Below you'll find density and formation energy for 12 crystals that contain selenium. These are calculated values (PET-OMAD-S+D3(BJ), run in UPET).

<table>
<tr><th>crystal</th><th>structure</th><th>density (g/cm³)</th><th>formation energy (eV/atom)</th></tr>
<tr><td>MgGeSe3</td><td>R3c</td><td>5.2</td><td>-0.504</td></tr>
<tr><td>W2SeS3</td><td>Pmn2_1</td><td>8.8</td><td>-0.912</td></tr>
<tr><td>MgZnSeS</td><td>R3m</td><td>3.8</td><td>-1.039</td></tr>
<tr><td>Zn4PbSe5</td><td>R3m</td><td>6.0</td><td>-0.491</td></tr>
<tr><td>MoSeS</td><td>C2/m</td><td>6.5</td><td>-0.895</td></tr>
<tr><td>MoSeS</td><td>R3m</td><td>6.6</td><td>-0.895</td></tr>
<tr><td>Bi2Se3</td><td>R-3m</td><td>8.2</td><td>-0.385</td></tr>
<tr><td>W2SeS3</td><td>Pmc2_1</td><td>8.8</td><td>-0.913</td></tr>
<tr><td>Zn2CdSeS2</td><td>I-4m2</td><td>5.0</td><td>-0.703</td></tr>
<tr><td>Sr4Se3S</td><td>Pm-3m</td><td>4.6</td><td>-2.185</td></tr>
<tr><td>ZnCu2SnSe3S</td><td>P1</td><td>5.7</td><td>-0.360</td></tr>
<tr><td>Zn4TeSe2S</td><td>Pmm2</td><td>5.4</td><td>-0.571</td></tr>
</table>

As far as this table goes, the density doesn't follow the formation energy in any consistent way. Bear in mind that some of these crystals exist only on paper, and calculations like these don't show which ones can be made.